## Computed values of effective hole mass and band gap for crystals that contain oxygen

Calculations with WC in SIESTA were carried out for 9 crystals that contain oxygen. The table gives the resulting effective hole mass and band gap. The structures used here are those obtained from a relaxation with PBEsol.

| crystal | hole mass (mₑ) | band gap (eV) |
|---|---|---|
| MgZn2CdO4 (P3m1) | 0.53 | 0.51 |
| Ta2O5 (C2/c) | 3.76 | 3.03 |
| YAlGaBiO6 (R3) | 1.58 | 2.83 |
| ScTaSn2O6 (Fm-3m) | 0.37 | 1.79 |
| HfSiGeSnO8 (Imm2) | 1.58 | 2.08 |
| ZrTiPb2O6 (I4mm) | 0.50 | 2.17 |
| Ta3NbO10 (P1) | 3.76 | 2.84 |
| SiP2O7 (P6_3/m) | 1.81 | 6.07 |
| Al2In2S5O (C2) | 0.48 | 0.69 |

A larger band gap generally goes together with a larger effective hole mass in this table. The tendency does not hold for ScTaSn2O6 and MgZn2CdO4. Although the band gap of ScTaSn2O6 is larger (1.79 eV, compared with 0.51 eV), its effective hole mass of 0.37 mₑ is smaller than the 0.53 mₑ of MgZn2CdO4. Although the band gap is almost identical for YAlGaBiO6 and Ta3NbO10, at 2.83 eV and 2.84 eV, their effective hole mass differs markedly: 1.58 mₑ against 3.76 mₑ. Of the crystals in the table, 3 contain tantalum. Their mean effective hole mass is 2.63 mₑ, while that of the other crystals is 1.08 mₑ.

It is known that WC tends to give band gaps below the measured values.